Here we collect the distance to the site's neighbours and density of states near the Fermi level of 9 point defects in crystals that contain germanium. The values come from calculations with r2SCAN, run in VASP.

| crystal | crystal structure | defect | mean distance to neighbours (Å) | DOS within 0.4 eV of the Fermi level (states/eV per atom) |
|---|---|---|---|---|
| WSiGe | Pmmn | 12.5% Zr | 2.717 | 0.22 |
| Si7Ge | R3 | P-doped, cell of 32 atoms | 2.351 | 0.15 |
| PdIrGe | P4/nmm | Ga-doped, cell of 24 atoms | 2.504 | 0.64 |
| Pd2SiGe | Pmc2_1 | 12.5% Bi | 2.796 | 0.29 |
| Ru5Si4Ge | R-3m | 25% Al | 2.561 | 0.18 |
| Si3GeC2 | Cm | In-doped, cell of 24 atoms | 2.177 | 0.09 |
| SrPd2Ge2 | I4/mmm | Ta-doped, cell of 25 atoms | 3.379 | 0.50 |
| Ti3NbSi2Ge2 | Pmmm | 25% Al | 2.815 | 0.56 |
| SiGe | Iba2 | 25% As | 2.495 | 0.27 |

Crystals with a higher density of states near the Fermi level mostly have a larger distance to the site's neighbours as well. Ga-doped PdIrGe and Pd2SiGe with 12.5% Bi break the pattern. The density of states near the Fermi level is 0.64 states/eV per atom for Ga-doped PdIrGe and 0.29 states/eV per atom for Pd2SiGe with 12.5% Bi. The distance to the site's neighbours is 2.504 Å for Ga-doped PdIrGe and 2.796 Å for Pd2SiGe with 12.5% Bi, so that of Ga-doped PdIrGe is smaller. This is not the only exception. For SiGe with 25% As and Ru5Si4Ge with 25% Al, the density of states near the Fermi level is 0.27 states/eV per atom and 0.18 states/eV per atom, so SiGe with 25% As has the higher density of states near the Fermi level. The distance to the site's neighbours is 2.495 Å for SiGe with 25% As and 2.561 Å for Ru5Si4Ge with 25% Al, so the distance to the site's neighbours of SiGe with 25% As is smaller.